### Computed values of formation energy, band gap and volume per atom for crystals that contain gallium

The table below lists the formation energy, band gap and volume per atom of 11 crystals that contain gallium, as I calculated them with r2SCAN+D3(BJ)-ATM in the unnamed plane-wave code.

| crystal | structure | formation energy (eV/atom) | band gap (eV) | volume per atom (Å³) |
|---|---|---|---|---|
| Ga4In4BiSb3As4 | R3m | −0.2608 | 0.0 | 28.7 |
| Ga3InAsN3 | Amm2 | −0.3068 | 0.0 | 14.8 |
| GaIn3Sb2AsP | Pm | −0.2656 | 0.2 | 29.0 |
| Zn3Ga3Sb2AsS3 | Cm | −0.5618 | 0.7 | 23.0 |
| Ga4Cu2P2SeS3 | C2 | −0.6355 | 0.8 | 19.5 |
| Al2GaIn2N5 | R3m | −0.7319 | 1.1 | 12.5 |
| AlGaInP3 | P3m1 | −0.5076 | 1.6 | 21.9 |
| Ga2AsP | Pmn2_1 | −0.4785 | 1.6 | 21.2 |
| Li3AlGa2S6 | C2 | −1.1193 | 2.3 | 19.4 |
| Y2AlGa2InN6 | P1 | −1.0830 | 2.6 | 13.6 |
| AlGaI6O18 | P3 | −0.8592 | 4.0 | 14.2 |

Crystals with a higher formation energy mostly have a smaller band gap. The tendency does not hold for Ga2AsP and Ga4Cu2P2SeS3. The formation energy of Ga2AsP is higher (−0.4785 eV/atom against −0.6355 eV/atom), but its band gap (1.6 eV) is larger than that of Ga4Cu2P2SeS3 (0.8 eV). Averaged over the 5 crystals that contain aluminium, the band gap is 2.3 eV. For the rest it is 0.6 eV.